## Mean nearest-neighbour distance, density, formation energy and minimum optical phonon frequency of crystals of space group Imm2 that contain phosphorus: calculated values

We consider 9 crystals of space group Imm2 that contain phosphorus. For each of them, mean nearest-neighbour distance, density, formation energy and minimum optical phonon frequency were calculated with PET-MAD-S 1.6, using UPET 0.3.1.

| crystal | mean nearest-neighbour distance (Å) | density (g/cm³) | formation energy (eV/atom) | min. optical phonon at Γ (cm⁻¹) |
|---|---|---|---|---|
| In3SbAsP | 2.65 | 5.4 | -0.2996 | 47.22 |
| Al3SbAsP | 2.47 | 3.5 | -0.4861 | 76.70 |
| Ga5SbAs2P2 | 2.44 | 5.0 | -0.4002 | 57.37 |
| Al5As3P2 | 2.41 | 3.2 | -0.6592 | 81.16 |
| AlGaInP3 | 2.40 | 3.8 | -0.5252 | 76.57 |
| AlGaAsP3 | 2.39 | 3.3 | -0.1459 | -53.00 |
| Al6BAs6P | 2.38 | 3.7 | -0.4645 | 60.04 |
| Hf3Si3P8 | 2.35 | 5.1 | -0.4068 | 44.14 |
| Al3P2N | 2.07 | 2.6 | -0.8465 | 169.00 |

For Al3P2N the minimum optical phonon frequency is 169.00 cm⁻¹, the highest value in the table. For AlGaAsP3 it is -53.00 cm⁻¹, the lowest value. A tendency appears when we sort by the formation energy. As the formation energy becomes higher, the minimum optical phonon frequency mostly becomes lower. An example against the trend is In3SbAsP compared with Hf3Si3P8. With -0.2996 eV/atom against -0.4068 eV/atom, In3SbAsP has the higher formation energy. Its minimum optical phonon frequency, however, is higher: 47.22 cm⁻¹ against 44.14 cm⁻¹. Split the table into two groups. The 3 crystals that contain gallium have a mean minimum optical phonon frequency of 26.98 cm⁻¹. The others have a mean of 79.71 cm⁻¹. Look at the signs of the phonon frequencies in the table. A negative value marks an imaginary frequency. Such a frequency tells us that this form of the structure is not stable.